For 13 crystals of four elements we calculated the mean nearest-neighbour distance, Debye temperature and Poisson's ratio with PET-MAD-S 1.6 in UPET, and the table collects those values.

| crystal | mean nearest-neighbour distance (Å) | elastic Debye temperature (K) | Poisson's ratio |
|---|---|---|---|
| MgHg4Te3Se2 (I-4m2) | 2.74 | 143.4 | 0.358 |
| TiRe3Te4S4 (R3m) | 2.48 | 215.9 | 0.315 |
| Ti4TaW3C4 (Cm) | 2.10 | 436.2 | 0.308 |
| In5Sb2As2P (R3m) | 2.66 | 220.5 | 0.301 |
| Ti3Nb2V2N7 (R3m) | 2.10 | 692.5 | 0.296 |
| Ga2In4Sb3As3 (C2) | 2.59 | 232.7 | 0.277 |
| Cs2TeICl5 (I4mm) | 2.88 | 129.1 | 0.271 |
| Ba2SrSO6 (Fm-3m) | 2.00 | 474.2 | 0.264 |
| Ti2VCN2 (C2/m) | 2.09 | 835.3 | 0.258 |
| Bi2Sb2Te5Se (Pm) | 3.01 | 143.1 | 0.253 |
| TaWMo2P4 (Pmm2) | 2.47 | 479.7 | 0.247 |
| Ca3ZrHf2N6 (C2/m) | 2.29 | 617.4 | 0.191 |
| Ti2TaVSi8 (C222) | 2.50 | 652.4 | 0.170 |

There's a tendency here in the other direction. Where the mean nearest-neighbour distance is larger, the Debye temperature is usually lower. Against the trend, Ti2TaVSi8 has a larger mean nearest-neighbour distance than Ti4TaW3C4, 2.50 Å against 2.10 Å, and a Debye temperature that is higher, 652.4 K against 436.2 K. So two crystals can match in mean nearest-neighbour distance and still differ in Debye temperature: TiRe3Te4S4 and Ti2TaVSi8 have 2.48 Å and 2.50 Å, but 215.9 K and 652.4 K.